**Results for point defects in crystals that contain oxygen: maximum gap near the Fermi level, distance to the site's neighbours and substitution energy**

We calculated the maximum gap near the Fermi level, distance to the site's neighbours and substitution energy of 11 point defects in crystals that contain oxygen with PBEsol, using the unnamed plane-wave code, and the results are given below.

```
crystal,crystal structure,defect,max. gap near the Fermi level (eV),mean distance to neighbours (Å),substitution energy (eV)
BaWO4,I4_1/a,"Cs-doped, cell of 24 atoms",4.6,2.92,5.707
YGaO3,Pnma,"Al-doped, cell of 40 atoms",4.2,1.93,-2.974
K3NaSe2O8,P-3m1,"V-doped, cell of 42 atoms",3.7,1.71,-3.542
LaAsO4,I4_1/a,"Sn-doped, cell of 24 atoms",3.7,1.96,2.068
SrMoO4,I4_1/a,"Ta-doped, cell of 24 atoms",3.5,1.86,0.233
Na2Be2O3,P2_1/c,"Ag-doped, cell of 28 atoms",3.1,2.32,2.901
Na7Al3O8,P-1,"Si-doped, cell of 36 atoms",2.6,1.66,0.936
MgZnO2,R-3m,"N-doped, −1.5% biaxial strain in the (0001) plane, cell of 52 atoms",2.3,2.10,5.180
In2Ge2O7,C2/m,"Si-doped, cell of 33 atoms",2.2,1.64,-3.465
MgCdSiSnO6,R3,"Sb-doped, cell of 40 atoms",1.6,2.30,6.258
In2O3,R-3c,"Cu-doped, cell of 30 atoms",0.6,2.06,3.832
```

Where the substitution energy was higher, the distance to the site's neighbours was usually larger too. A counterexample was Si-doped Na7Al3O8 compared with Al-doped YGaO3. Its substitution energy of 0.936 eV exceeded the -2.974 eV of Al-doped YGaO3, but its distance to the site's neighbours of 1.66 Å was smaller than the 1.93 Å of Al-doped YGaO3. The defects carried no charge. Their energies assumed atoms were exchanged with the pure elements.